# Work function and density of states near the Fermi level of films with (100) faces

Listed are 19 films with (100) faces. For each, work function and density of states near the Fermi level were calculated with r2SCAN, using VASP. Before the property calculations, each structure was relaxed with PBEsol.

```
crystal        crystal structure    film  work function (eV)  DOS within 0.2 eV of the Fermi level (states/eV per atom)
BaPtSi3(100)                I4mm   8.8 Å                3.70                                                        0.4
MgAg3(100)                I4/mmm   4.1 Å                4.08                                                        0.4
TiNiSi2(100)              Pmn2_1   9.5 Å                4.34                                                        0.4
InNi2Bi(100)              Pmn2_1   8.0 Å                4.24                                                        0.6
PtRu3(100)                  Imm2   6.8 Å                4.83                                                        1.2
Al3Cu4(100)                 C2/m   4.2 Å                4.48                                                        0.4
InNi2Sb(100)              Pmn2_1   7.7 Å                4.57                                                        0.5
Pd2SiGe(100)                P2_1   4.9 Å                4.53                                                        0.2
PdPtSi(100)                I-4m2   8.1 Å                5.04                                                        0.4
ZrSi(100)                   Pnma   6.9 Å                2.60                                                        0.5
V3B4(100)                   Immm   4.4 Å                4.75                                                        0.5
RbHg2(100)                  Imma   5.3 Å                2.55                                                        0.6
Pd2TeSe3(100)               P2_1  19.0 Å                4.76                                                        0.5
CaSi(100)                   Cmcm   9.0 Å                3.58                                                        0.5
NiPtSiGe(100)             Pmn2_1   7.1 Å                4.85                                                        0.4
Ti8CN3(100)                 Cmmm   3.5 Å                3.64                                                        1.0
Mg2Hg(100)                  Pnma   9.2 Å                3.54                                                        0.3
ZrTiSi2(100)              Pmn2_1   5.5 Å                3.88                                                        0.5
TiPt(100)                   Pmma  13.7 Å                4.10                                                        0.8
```

No clear dependence of density of states near the Fermi level on work function is apparent in these data.